Table of ionisation energy, electron affinity and band gap for films that contain yttrium

The table lists the ionisation energy, electron affinity and band gap of 6 films that contain yttrium. All values were calculated with HSE06 in VASP. The geometries come from a prior relaxation with PBEsol.

```
crystal             crystal structure                   film  ionisation energy (eV)  electron affinity (eV)  band gap (eV)
YAlN2(11-20)                     R-3m                  9.6 Å                   3.947                   1.521           2.43
Y2Al5In3N10(11-20)                  –  8 Å, Y at the surface                   4.251                   1.841           2.41
YInTeSe(11-20)                    R3m                  4.2 Å                   5.343                   3.010           2.33
YScN2(110)                     P4/mmm                  4.7 Å                   3.345                   1.933           1.41
Y2TeO2(100)                    I4/mmm                  7.8 Å                   3.316                   1.929           1.39
YAl4N5(100)                      C2/m                 17.4 Å                   5.812                   4.702           1.11
```

In most pairs of crystals, the one with the larger band gap has the smaller electron affinity. Compare YInTeSe(11-20) with Y2TeO2(100). YInTeSe(11-20) has the larger band gap of the two, 2.33 eV against 1.39 eV. Its electron affinity is still larger, 3.010 eV against 1.929 eV. This pair is an exception. The band gap ranges from 1.11 eV for YAl4N5(100) to 2.43 eV for YAlN2(11-20).